Using the unnamed code at the r2SCAN level, I obtained the volume per atom and formation energy for 12 crystals of space group Cmmm, as tabulated below. The column of mean atomic masses reflects only the composition given by each formula, not the calculations.

```
crystal    mean atomic mass (u)  volume per atom (Å³)  formation energy (eV/atom)
Al2CdBi2                 116.87                  26.9                        0.30
Al7Cu                     31.55                  15.3                       −0.01
TaW                      182.39                  16.8                       −0.06
Na3ScAs2                  43.96                  29.8                       −0.57
Al3Ir5                   130.26                  13.9                       −0.64
Zr3NbC4                   51.83                  12.6                       −0.99
Hf2TiC3                   73.48                  11.8                       −1.06
AgBiF4                    65.47                  18.1                       −2.00
TaPO4                     45.99                   9.5                       −2.12
Nb3WO8                    49.21                  11.6                       −2.55
Zr2Sn3O10                 46.57                  12.4                       −2.58
TaInO4                    59.96                  12.4                       −2.58
```

Crystals with a larger volume per atom tend to have a higher formation energy as well. An exception is found for AgBiF4 and Al3Ir5: the volume per atom of AgBiF4 is larger (18.1 Å³ against 13.9 Å³), yet its formation energy is lower (−2.00 eV/atom against −0.64 eV/atom). The 4 crystals that contain oxygen have a mean formation energy of −2.46 eV/atom, against −0.63 eV/atom for the rest.